Density, Debye temperature and maximum zone-centre phonon frequency without LO shift for crystals of space group Pmm2 that contain nickel

Below are the density, Debye temperature and maximum zone-centre phonon frequency without LO shift of 17 crystals of space group Pmm2 that contain nickel. All values were calculated at the PET-OMat-S level with UPET.

```
crystal       density (g/cm³)  elastic Debye temperature (K)  max. phonon at Γ, no LO shift (cm⁻¹)
MnFeCoNi                8.853                            509                                 280.3
TiCo3Ni3W              10.410                            481                                 269.1
MnCo2Ni                 8.701                            463                                 264.9
Co2NiMo                 9.504                            457                                 252.8
FeCoNi2                 8.778                            446                                 276.8
Fe2Co2Ni3Pd             9.155                            444                                 267.2
MnFeNi5Ir              10.611                            438                                 267.0
NiIrRu2                14.090                            424                                 243.9
Al3Ni3Ru2               7.552                            407                                 381.8
Fe2Ni4PtIr             12.451                            397                                 255.9
MnFe2Ni5Pd4             9.582                            396                                 251.7
MnFe2Ni5Pt4            13.453                            377                                 261.9
MnFeNiPd                8.759                            375                                 248.7
Mn2Ni3Pd2Pt            10.877                            369                                 249.9
Fe3Ni4Pd2Pt3           12.643                            353                                 253.4
Fe2Ni3Pt3              13.834                            348                                 241.4
Fe2Ni2PdPt3            14.013                            336                                 237.3
```

The maximum zone-centre phonon frequency without LO shift ranges from 237.3 cm⁻¹ for Fe2Ni2PdPt3 to 381.8 cm⁻¹ for Al3Ni3Ru2. Crystals with a higher Debye temperature tend to have a higher maximum zone-centre phonon frequency without LO shift as well, although the trend is not strict. An exception is MnCo2Ni: its Debye temperature (463 K) is higher than that of Al3Ni3Ru2 (407 K), yet its maximum zone-centre phonon frequency without LO shift (264.9 cm⁻¹) is lower than that of Al3Ni3Ru2 (381.8 cm⁻¹).